## Crystals of the Cu3Au type, Fermi velocity, mean nearest-neighbour distance and minimum optical phonon frequency

I calculated the Fermi velocity, mean nearest-neighbour distance and minimum optical phonon frequency of 14 crystals of the Cu3Au type with PBE, using VASP 6.6.1, and collected the results in the table below.

| crystal | mean Fermi velocity (×10⁵ m/s) | mean nearest-neighbour distance (Å) | min. optical phonon at Γ (cm⁻¹) |
|---|---|---|---|
| La3Tl | 2.751 | 3.59 | 26.60 |
| La3Al | 3.124 | 3.52 | 32.88 |
| La3In | 2.832 | 3.59 | 35.38 |
| Al3In | 12.163 | 3.01 | 78.46 |
| ZrCd3 | 3.896 | 3.13 | 90.16 |
| Rh3Ge | 2.416 | 2.72 | 103.87 |
| Ta3Ag | 3.577 | 2.94 | 111.05 |
| Ag3Pd | 8.937 | 2.89 | 111.36 |
| ScPt3 | 3.781 | 2.83 | 116.41 |
| FeCu3 | 1.665 | 2.58 | 156.31 |
| Ni3Ge | 1.579 | 2.53 | 159.20 |
| TiCo3 | 2.433 | 2.55 | 176.32 |
| ZrAl3 | 7.377 | 2.90 | 206.04 |
| CrAl3 | 5.765 | 2.76 | 222.09 |

The minimum optical phonon frequency and the mean nearest-neighbour distance tend to run against each other: where the minimum optical phonon frequency is higher, the mean nearest-neighbour distance is mostly smaller. This does not hold for ZrAl3 and Rh3Ge: ZrAl3 has the higher minimum optical phonon frequency of the two, 206.04 cm⁻¹ against 103.87 cm⁻¹, and still the larger mean nearest-neighbour distance, 2.90 Å against 2.72 Å.